The volume per atom and density given here for 12 crystals that contain mercury are computed values. They come from PBEsol calculations carried out with the unnamed code. The mean atomic mass is not a calculated result. It follows directly from the chemical formula.

```
crystal              volume per atom (Å³)  density (g/cm³)  mean atomic mass (u)
Mg3Zn2HgO6 (P3m1)                    12.6              5.5                 41.69
MgHgO2 (P3m1)                        14.3              7.4                 64.22
CaHgF3 (R3c)                         16.4              6.0                 59.53
Ti3Hg (Cu3Au type)                   17.0              8.4                 86.05
Na2ZnHgAs2 (P-4m2)                   21.8              5.9                 76.97
Au2HgSiSe4 (I-42m)                   24.9              7.8                117.31
HgSn5Se6 (C2/m)                      25.7              6.8                105.66
Hg6TeS5 (C2)                         26.7              7.7                124.29
Cd5HgSe6 (P3m1)                      28.3              6.1                103.04
Cs2HgPBr6 (P4/mmm)                   32.0              5.1                 97.68
Mg4Cd5HgTe10 (C222)                  33.9              5.2                106.79
In2HgTe4 (I-4)                       34.4              6.5                134.38
```

Of all crystals listed, In2HgTe4 has the largest volume per atom (34.4 Å³). Mg3Zn2HgO6 has the smallest volume per atom (12.6 Å³). There is a tendency for volume per atom and mean atomic mass to move in the same direction. Crystals with a larger volume per atom mostly show a higher mean atomic mass.

Cs2HgPBr6 and Au2HgSiSe4 run against this trend. Cs2HgPBr6 has the larger volume per atom (32.0 Å³ against 24.9 Å³). Yet its mean atomic mass is lower, at 97.68 u against 117.31 u. The 3 crystals that contain tellurium have a mean volume per atom of 31.7 Å³. For the others, the mean is 21.4 Å³.